Maximum shift of a host atom, defect formation energy and density of states near the Fermi level of hydrogen interstitials

We calculate the maximum shift of a host atom, defect formation energy and density of states near the Fermi level of 9 hydrogen interstitials with PBE in Quantum ESPRESSO and collect the values in the table below.

```
crystal  crystal structure                                                                     defect  max. shift of a host atom (Å)  defect formation energy (eV)  DOS within 0.4 eV of the Fermi level (states/eV per atom)
WMoN2             P6_3/mmc                                           H interstitial, cell of 33 atoms                           0.09                          1.80                                                       0.40
Hf3TiN4              Pm-3m                                           H interstitial, cell of 33 atoms                           0.16                          1.61                                                       0.36
Ti2O3                 R-3c                                           H interstitial, cell of 41 atoms                           0.31                          1.44                                                       0.56
Mo3Si                Pm-3n                                           H interstitial, cell of 33 atoms                           0.12                          1.11                                                       0.49
ZrHfN2               P-6m2                                           H interstitial, cell of 37 atoms                           0.05                          0.52                                                       0.25
Ni                    R-3m  H interstitial, +1.6% biaxial strain in the (111) plane, cell of 28 atoms                           0.03                          0.06                                                       1.50
Ta                     bcc                                           H interstitial, cell of 33 atoms                           0.07                         -0.34                                                       1.24
Zr                     hcp                                           H interstitial, cell of 37 atoms                           0.03                         -0.42                                                       1.12
HfRh3           Cu3Au type                                           H interstitial, cell of 33 atoms                           0.02                         -0.45                                                       0.86
```

The H interstitial in Ti2O3 has the largest maximum shift of a host atom in the table, 0.31 Å, and the H interstitial in HfRh3 the smallest, 0.02 Å. A larger maximum shift of a host atom tends to go with a higher defect formation energy. Compare the H interstitial in Ti2O3 with the H interstitial in WMoN2: the H interstitial in Ti2O3 has the larger maximum shift of a host atom (0.31 Å versus 0.09 Å) but the lower defect formation energy (1.44 eV versus 1.80 eV).

We treat the defects as neutral and take the pure elements as the source and sink of exchanged atoms.